Below are 11 crystals that contain copper with their longitudinal speed of sound, Debye temperature and Young's modulus, each calculated with PET-OMAD-S using UPET.

| crystal | structure | longitudinal speed of sound (km/s) | elastic Debye temperature (K) | Young's modulus (GPa) |
|---|---|---|---|---|
| Y4Cu3Ir | Im-3m | 4.25 | 275.8 | 101.7 |
| CdCu2SnTeSe3 | Amm2 | 3.70 | 202.9 | 50.6 |
| AlNiCu | P3m1 | 5.71 | 432.4 | 159.4 |
| Cu2AgPd | P4/mmm | 4.51 | 302.5 | 131.5 |
| Ga2CuPS2 | I-4m2 | 5.46 | 361.7 | 95.5 |
| CdCuS2 | C2/m | 3.87 | 227.2 | 47.1 |
| CuAg4AuSn6 | R-3 | 3.28 | 167.1 | 47.8 |
| Al8Cu3Ir | C222 | 5.18 | 303.8 | 76.4 |
| Sc2CuAgS4 | I-42m | 4.81 | 219.6 | 34.8 |
| AlCuO2 | P6_3/mmc | 7.42 | 599.3 | 201.2 |
| MgCu2GeSe4 | I-4 | 4.28 | 252.9 | 61.0 |

Of all entries, AlCuO2 has the highest longitudinal speed of sound (7.42 km/s) and CuAg4AuSn6 the lowest longitudinal speed of sound (3.28 km/s). A higher Debye temperature generally goes along with a higher longitudinal speed of sound in this table, although the trend is not strict.

One exception involves Y4Cu3Ir and Sc2CuAgS4. The Debye temperature of Y4Cu3Ir (275.8 K) exceeds that of Sc2CuAgS4 (219.6 K), while its longitudinal speed of sound (4.25 km/s) is lower than that of Sc2CuAgS4 (4.81 km/s). Averaged over the 3 crystals that contain aluminium, the longitudinal speed of sound is 6.10 km/s. The remaining crystals average 4.27 km/s.

These calculations say nothing about whether every crystal listed here can be made, and some are known only on paper.